### A look at density and volume per atom in crystals of space group Cmmm

For 8 crystals of space group Cmmm, the density and volume per atom shown below come from calculations with PBE, run in VASP. The column for mean atomic mass is the exception here: it is read off the formula, not computed.

<table>
<tr><th>crystal</th><th>density (g/cm³)</th><th>volume per atom (Å³)</th><th>mean atomic mass (u)</th></tr>
<tr><td>Fe5Pt</td><td>10.410</td><td>12.6</td><td>79.1</td></tr>
<tr><td>Zr3HfC4</td><td>8.027</td><td>12.9</td><td>62.5</td></tr>
<tr><td>GdGa2Fe</td><td>7.671</td><td>19.1</td><td>88.1</td></tr>
<tr><td>Mn2Fe2N</td><td>7.321</td><td>10.7</td><td>47.1</td></tr>
<tr><td>ZrTiGe2</td><td>6.606</td><td>17.9</td><td>71.1</td></tr>
<tr><td>Sb3O7F</td><td>6.018</td><td>12.4</td><td>45.1</td></tr>
<tr><td>TiV2MoO8</td><td>4.893</td><td>10.6</td><td>31.1</td></tr>
<tr><td>SrAl3Ga</td><td>3.604</td><td>22.0</td><td>47.7</td></tr>
</table>

As a rule, mean atomic mass and volume per atom rise together in this table. Fe5Pt and SrAl3Ga go against this tendency. Fe5Pt has the higher mean atomic mass (79.1 u against 47.7 u), yet its volume per atom is smaller than that of SrAl3Ga: 12.6 Å³ compared with 22.0 Å³. Looking at volume per atom alone, SrAl3Ga leads with 22.0 Å³, and TiV2MoO8 trails with 10.6 Å³.